## Calculated mean nearest-neighbour distance, shear modulus, bulk modulus and Poisson's ratio for crystals that contain tin

Here we look at 10 crystals that contain tin. For each one, the table gives the mean nearest-neighbour distance, shear modulus, bulk modulus and Poisson's ratio as calculated with MACE-MPA-0+D3(BJ) using MACE 0.3.16.

| crystal | structure | mean nearest-neighbour distance (Å) | shear modulus (GPa) | bulk modulus (GPa) | Poisson's ratio |
|---|---|---|---|---|---|
| SnS2 | P4_2/nmc | 2.423 | 13 | 29 | 0.30 |
| Pt2SnSe3S3 | Cm | 2.455 | 23 | 51 | 0.30 |
| HfSnSe2S2 | Cm | 2.598 | 23 | 33 | 0.21 |
| HfSn3Se3S5 | Pm | 2.597 | 22 | 37 | 0.25 |
| SnSiO4 | P-3m1 | 1.741 | 11 | 92 | 0.44 |
| Sr6GeSnO2 | Pmma | 2.718 | 41 | 51 | 0.18 |
| ZnSn3O4 | Pmm2 | 2.117 | 17 | 42 | 0.32 |
| PtSnS4 | P2/m | 2.435 | 28 | 51 | 0.27 |
| Hf2Sn2Se7S | Cm | 2.655 | 17 | 25 | 0.22 |
| SiGe2SnO8 | Cmmm | 1.866 | 134 | 225 | 0.25 |

A quick scan shows that the mean nearest-neighbour distance ranges from 1.741 Å for SnSiO4 up to 2.718 Å for Sr6GeSnO2. As a general pattern, the mean nearest-neighbour distance tends to be smaller where the Poisson's ratio is higher. Some crystals may not follow it. Exceptions do occur, such as Pt2SnSe3S3 compared with SiGe2SnO8. With 0.30 against 0.25, Pt2SnSe3S3 has the higher Poisson's ratio, but its mean nearest-neighbour distance (2.455 Å) is larger than that of SiGe2SnO8 (1.866 Å).